What you see in the table are the formation energy, density and volume per atom of 12 crystals of three elements, calculated with rev-vdW-DF2 using VASP.

| crystal | structure | formation energy (eV/atom) | density (g/cm³) | volume per atom (Å³) |
|---|---|---|---|---|
| GeBi4Te7 | P-3m1 | -0.204 | 7.48 | 33.35 |
| PtSn4Te10 | P-3m1 | -0.178 | 7.23 | 29.78 |
| SnTeS | P-6m2 | -0.089 | 5.90 | 26.10 |
| Al6Se5S | Cm | -0.779 | 3.32 | 24.55 |
| Ca2MgSe3 | Immm | -1.812 | 3.92 | 24.11 |
| BeBrCl | Ima2 | -1.413 | 2.86 | 24.06 |
| WTeS | P-3m1 | -0.432 | 8.86 | 21.46 |
| Ge2Pb5C5 | P3m1 | 1.365 | 9.08 | 18.91 |
| MoSeS | P3m1 | -0.616 | 6.07 | 18.88 |
| W2SbP2 | P6_3/mmc | 0.175 | 10.89 | 16.82 |
| CuBS2 | Amm2 | -0.299 | 3.66 | 15.72 |
| GaCCl | P-3m1 | -0.189 | 4.19 | 15.47 |

Of all the crystals here, Ge2Pb5C5 has the highest formation energy, at 1.365 eV/atom, and Ca2MgSe3 has the lowest, at -1.812 eV/atom. The density and the formation energy mostly go up together here. Where the density is higher, the formation energy is usually higher too. WTeS and SnTeS go against the trend. WTeS has the higher density of the two (8.86 g/cm³ versus 5.90 g/cm³), but its formation energy of -0.432 eV/atom is lower than the -0.089 eV/atom we get for SnTeS. Comparing Ca2MgSe3 with Al6Se5S likewise goes against the trend. With 3.92 g/cm³, Ca2MgSe3 has a higher density than Al6Se5S at 3.32 g/cm³, but Ca2MgSe3 ends up with a formation energy of -1.812 eV/atom, which is lower than the -0.779 eV/atom we get for Al6Se5S. A quick split helps here: the 3 crystals that contain selenium come to -1.069 eV/atom in mean formation energy, the others to -0.140 eV/atom.